**Calculated lattice parameter b and effective hole mass of crystals of space group Pm that contain nitrogen**

For 10 crystals of space group Pm that contain nitrogen, the lattice parameter b and effective hole mass given here were obtained from PBE calculations carried out with VASP.

```
crystal      b (Å)  hole mass (mₑ)
ZrSi3Ge2N8   3.065            1.26
Ga5InN6      3.271            0.29
Al2GaN3      3.149            0.61
HfSi4GeN8    3.032            1.23
Al2GaInN4    3.246            0.56
Si5GeN8      2.955            1.10
Ti3Si3N8     3.056            1.27
YSc3Al2N6    3.175            0.48
Sc3Al3In2N8  3.379            0.68
AlGa3In2N6   3.313            0.28
```

Of all the crystals in the table, Sc3Al3In2N8 shows the largest lattice parameter b (3.379 Å) and Si5GeN8 the smallest (2.955 Å). The effective hole mass and the lattice parameter b tend to move in opposite directions: where the effective hole mass is larger, the lattice parameter b is mostly smaller. The tendency does not hold for every pair. Sc3Al3In2N8 has the larger effective hole mass (0.68 mₑ against 0.48 mₑ for YSc3Al2N6), yet its lattice parameter b of 3.379 Å is larger than that of YSc3Al2N6, at 3.175 Å. ZrSi3Ge2N8 and Si5GeN8 likewise depart from the tendency, since ZrSi3Ge2N8 has the larger effective hole mass (1.26 mₑ versus 1.10 mₑ) while its lattice parameter b of 3.065 Å is larger than the 2.955 Å found for Si5GeN8.